Below you will find band gap and electron affinity of 13 films that contain indium. The numbers come from HSE06 calculations run in VASP 6.6.1. Structural relaxation was done separately and earlier, with PBEsol.

| crystal | crystal structure | film | band gap (eV) | electron affinity (eV) |
|---|---|---|---|---|
| AlGa2In2P5(010) | Imm2 | 4.0 Å | 2.492 | 3.3 |
| Al2Ga2InP5(100) | I-4m2 | 3.9 Å | 2.450 | 3.5 |
| InI(001) | Cmcm | 9.4 Å | 2.162 | 3.3 |
| InCuSe2(110) | I-42d | 4.1 Å | 2.152 | 3.7 |
| Sc2InCu3O6(11-20) | – | 10 Å, In at the surface | 2.038 | 3.0 |
| Ga2InAs2P(11-20) | P3m1 | 8.1 Å | 1.776 | 3.7 |
| Ga2InSb3(100) | Imm2 | 4.4 Å | 1.674 | 3.5 |
| ZrInAgTe3(010) | P2_1/m | 4.1 Å | 1.635 | 4.1 |
| AlIn2Sb2P(010) | Cm | 8.8 Å | 1.627 | 3.7 |
| InTlTe2(101) | I4/mcm | 5.4 Å | 1.506 | 3.8 |
| In2SbAs(11-20) | R3m | 6.7 Å | 0.751 | 4.3 |
| InTe(101) | I4/mcm | 8.1 Å | 0.615 | 3.8 |
| AlGaInSb3(11-20) | P3m1 | 6.6 Å | 0.554 | 4.5 |

In most cases a larger band gap goes along with a smaller electron affinity. Compare Al2Ga2InP5(100) with Sc2InCu3O6(11-20): Al2Ga2InP5(100) has the larger band gap, 2.450 eV against 2.038 eV, and still its electron affinity is larger, 3.5 eV against 3.0 eV. The same kind of exception shows up for InCuSe2(110) and Ga2InSb3(100). Although InCuSe2(110) has the larger band gap of the two (2.152 eV vs. 1.674 eV), its electron affinity of 3.7 eV is larger than the 3.5 eV of Ga2InSb3(100). For electron affinity, the mean is 4.0 eV across the 4 crystals that contain antimony and 3.6 eV across the others.